Table below has 9 point defects in crystals that contain hafnium. Columns: density of states near the Fermi level, change in volume per atom and distance to the site's neighbours. All values calculated with r2SCAN+D3(BJ) in the unnamed plane-wave code.

| crystal | crystal structure | defect | DOS within 0.4 eV of the Fermi level (states/eV per atom) | change in volume (%) | mean distance to neighbours (Å) |
|---|---|---|---|---|---|
| Hf5NbC6 | P-3m1 | Ta-doped, cell of 48 atoms | 0.183 | -0.06 | 2.251 |
| ZrHf3Nb4N8 | P-6m2 | O-doped, cell of 32 atoms | 0.345 | 0.19 | 2.274 |
| HfTa2C3 | I4/mmm | O-doped, cell of 30 atoms | 0.253 | 0.28 | 2.339 |
| HfC | rock salt | S-doped, cell of 54 atoms | 0.134 | 1.39 | 2.462 |
| Hf2TeSeS2 | P3m1 | Cl-doped, cell of 24 atoms | 0.276 | -1.76 | 2.644 |
| Hf3W3Sb2 | R32 | 12.5% Ge | 0.506 | -0.79 | 2.893 |
| Hf2TeSe2S | P3m1 | Sb-doped, cell of 24 atoms | 0.171 | -0.65 | 2.928 |
| Hf3Te2 | I4/mmm | I-doped, cell of 25 atoms | 0.502 | 0.41 | 2.994 |
| ZrHfTe2Se2 | P3m1 | 25% Bi | 0.233 | -0.56 | 3.150 |

Largest value of distance to the site's neighbours is for ZrHfTe2Se2 with 25% Bi (3.150 Å). Smallest is for Ta-doped Hf5NbC6 (2.251 Å). Sorting by change in volume per atom says little about distance to the site's neighbours here.